The table lists the gap between filled and empty levels and defect formation energy of 9 point defects in crystals that contain nitrogen, calculated with r2SCAN in GPAW.

```
crystal   crystal structure                                      defect  gap between filled and empty levels (eV)  defect formation energy (eV)
Al3B5N8                  Cm   N vacancy (site 7 of 8), cell of 31 atoms                                       0.0                          6.58
Si2GeN4              P2_1/m   N vacancy (site 2 of 4), cell of 27 atoms                                       0.0                          3.87
SiGe5N8                  Pm           Cu interstitial, cell of 29 atoms                                       0.0                          3.71
MgSnN2                  R3m         Mg-on-Sn antisite, cell of 28 atoms                                       0.1                          0.31
Al5InN6                  R3  Al vacancy (site 2 of 3), cell of 23 atoms                                       0.4                          9.58
Si5GeN8                  Cc  Si vacancy (site 4 of 5), cell of 27 atoms                                       0.5                         11.58
Si3Ge3N8                P-6          N-on-Ge antisite, cell of 28 atoms                                       0.8                          7.81
Hf2N2O               I4/mmm            N interstitial, cell of 26 atoms                                       1.2                          2.91
AlBN2                   R3m          B-on-Al antisite, cell of 28 atoms                                       3.9                          0.19
```

Sorting by gap between filled and empty levels gives no clear order in defect formation energy. The energies given are those of neutral defects, taking atoms from or giving them to the pure elements.